### Films that contain molybdenum and their calculated work function, surface energy, mean nearest-neighbour distance and density of states near the Fermi level

The table below lists the work function, surface energy, mean nearest-neighbour distance and density of states near the Fermi level of 11 films that contain molybdenum, all calculated with PBE in VASP 6.6.1.

```
crystal         crystal structure    film  work function (eV)  surface energy (J/m²)  mean nearest-neighbour distance (Å)  DOS within 0.2 eV of the Fermi level (states/eV per atom)
Nb2WMo2(101)               I4/mmm  12.6 Å               3.495                   3.09                                 2.68                                                        0.8
Ti2Mo2CN(100)                Imm2   8.4 Å               3.735                   1.96                                 2.02                                                        0.8
NbMoN2(11-20)            P6_3/mmc   7.2 Å               3.902                   2.50                                 2.11                                                        0.6
RuMo(11-20)               WC type   4.2 Å               4.064                   2.60                                 2.54                                                        1.4
WMoSi4(010)                P2_1/m   9.1 Å               4.293                   2.21                                 2.54                                                        0.5
MoN(11-20)                WC type   5.7 Å               4.344                   1.82                                 2.09                                                        0.5
TaNbMo3(11-20)                R3m   4.5 Å               4.420                   2.65                                 2.58                                                        1.3
Mo2AsP(100)                Pmn2_1   5.0 Å               4.571                   1.65                                 2.43                                                        0.6
IrMo(100)                    Pmma  11.1 Å               4.792                   2.52                                 2.67                                                        0.9
FeMo2(001)                   Fmmm   6.4 Å               4.972                   2.91                                 2.58                                                        1.0
CoMo2S4(001)                 C2/m  16.1 Å               5.020                   1.90                                 2.28                                                        0.6
```

Crystals with a higher surface energy mostly have a larger mean nearest-neighbour distance as well. Ti2Mo2CN(100) and Mo2AsP(100) go against the tendency. Although the surface energy of Ti2Mo2CN(100) is higher (1.96 J/m² versus 1.65 J/m²), its mean nearest-neighbour distance is smaller than that of Mo2AsP(100) (2.02 Å versus 2.43 Å).